For this entry we calculated the mean nearest-neighbour distance, density and net spin moment per atom of 6 crystals of space group I-4m2, using PBEsol as implemented in VASP.

\begin{tabular}{lrrr}
\hline
crystal & mean nearest-neighbour distance (Å) & density (g/cm³) & net moment per atom (μB) \\
\hline
TiNbSiGeO8 & 1.7505 & 4.836 & 0.083 \\
Co2PtIr & 2.5922 & 16.759 & 0.761 \\
Li2LaNdO4 & 2.3080 & 5.074 & 0.375 \\
NbMnC & 1.9936 & 7.348 & 0.674 \\
SrMnCuAs2 & 2.6083 & 6.129 & 0.741 \\
ErAlP2O8 & 1.6523 & 5.058 & 0.250 \\
\hline
\end{tabular}

No crystal in the table has a mean nearest-neighbour distance above that of SrMnCuAs2 (2.6083 Å) or below that of ErAlP2O8 (1.6523 Å). Crystals with a larger mean nearest-neighbour distance tend to have a larger net spin moment per atom as well, though this is a tendency and not a strict rule. An exception to watch for is TiNbSiGeO8. Its mean nearest-neighbour distance of 1.7505 Å is above the 1.6523 Å of ErAlP2O8, and still its net spin moment per atom (0.083 μB) is smaller than that of ErAlP2O8 (0.250 μB).